## Table of ionisation energy, minimum direct gap and electron affinity for films with (100) faces

This data set lists the ionisation energy, minimum direct gap and electron affinity of 14 films with (100) faces. All values were calculated with r2SCAN in VASP. The crystal structures had been relaxed beforehand with PBEsol, not with the method used for these calculations.

| crystal | crystal structure | film | ionisation energy (eV) | minimum direct gap (eV) | electron affinity (eV) |
|---|---|---|---|---|---|
| K3AuGe4(100) | Pmmn | 6.6 Å | 2.9 | 1.1 | 1.810 |
| Sc3AlN4(100) | I4/mmm | 11.0 Å | 3.7 | 0.8 | 2.911 |
| Pb2SeS(100) | P4/nmm | 8.6 Å | 4.7 | 1.4 | 3.376 |
| Si3C(100) | Pmn2_1 | 6.7 Å | 4.8 | 0.6 | 4.635 |
| SiGe(100) | I-4m2 | 5.9 Å, H-capped | 4.8 | 1.6 | 3.208 |
| Si3Sn(100) | Pmma | 5.9 Å, H-capped | 4.9 | 1.5 | 3.468 |
| Zn3Hg2Te5(100) | I-4m2 | 4.4 Å | 5.1 | 1.8 | 3.363 |
| BaSeO3(100) | P2_1/m | 8.9 Å | 5.2 | 4.4 | 0.801 |
| Ca2SnO4(100) | Pbam | 8.6 Å | 5.9 | 2.2 | 3.743 |
| AlGaInN3(100) | C2/m | 15.0 Å | 6.7 | 0.3 | 6.496 |
| LaNbSi2O8(100) | I-4m2 | 3.4 Å | 7.0 | 1.6 | 5.350 |
| HfO2(100) | – | 8 Å, O at the surface | 7.5 | 4.6 | 2.939 |
| SnO2(100) | rutile | 11.9 Å | 8.5 | 2.2 | 6.380 |
| SiO2(100) | P4_12_12 | 5.0 Å | 9.0 | 6.5 | 2.553 |

As a rule, though not without exception, a higher ionisation energy is accompanied by a larger minimum direct gap in this set. AlGaInN3(100) and SiGe(100) go against this tendency. The ionisation energy of AlGaInN3(100) is higher (6.7 eV compared with 4.8 eV), but its minimum direct gap, at 0.3 eV, is smaller than the 1.6 eV of SiGe(100). The mean ionisation energy is 7.2 eV for the 6 crystals that contain oxygen and 4.7 eV for those that do not.